**Crystals that contain oxygen and their calculated band gaps**

For 19 crystals that contain oxygen, the table gives the band gaps. These are calculated values, obtained with LDA (VWN) in FLEUR MaX-R8.1. Before these calculations, the structures were relaxed with a different method, PBEsol. We include the mean atomic mass for reference. It comes from the chemical formula, not from the calculations.

\begin{tabular}{lrr}
\hline
crystal & mean atomic mass (u) & band gap (eV) \\
\hline
SrCaO2 (P-6m2) & 39.9 & 2.967 \\
ZnNi3O4 (Pm-3m) & 38.2 & 0.000 \\
NaCu3O2 (R-3m) & 40.9 & 1.308 \\
ZrSiO (P4/nmm) & 45.1 & 0.000 \\
ZrHfO4 (Cmmm) & 55.6 & 3.596 \\
RbKO (P4/nmm) & 46.9 & 1.429 \\
Zn2SO (P-4m2) & 44.7 & 0.464 \\
Zr3O (P6\_322) & 72.4 & 0.000 \\
CaTiO3 (R3m) & 27.2 & 2.296 \\
YbYAl2O6 (P-3m1) & 41.2 & 0.000 \\
SiO2 (I4\_1/amd) & 20.0 & 6.172 \\
NbCuO3 (R-3c) & 40.9 & 0.365 \\
Sc2BiClO4 (P4/mmm) & 49.8 & 2.215 \\
MnO (rock salt) & 35.5 & 0.000 \\
TiO2 (P4\_2/nmc) & 26.6 & 2.360 \\
GeSn3O8 (C2/m) & 46.4 & 0.836 \\
SnSiO4 (I4\_1/a) & 35.1 & 2.038 \\
MgTi2O4 (spinel) & 26.3 & 0.000 \\
MgZn2O3 (P3m1) & 33.8 & 1.245 \\
\hline
\end{tabular}

If we sort the crystals by mean atomic mass, their band gap follows no clear pattern. Splitting the table in two, we find a mean band gap of 2.737 eV for the 3 crystals that contain silicon and of 1.193 eV for the rest.

With LDA (VWN), calculated band gaps usually come out smaller than the measured values.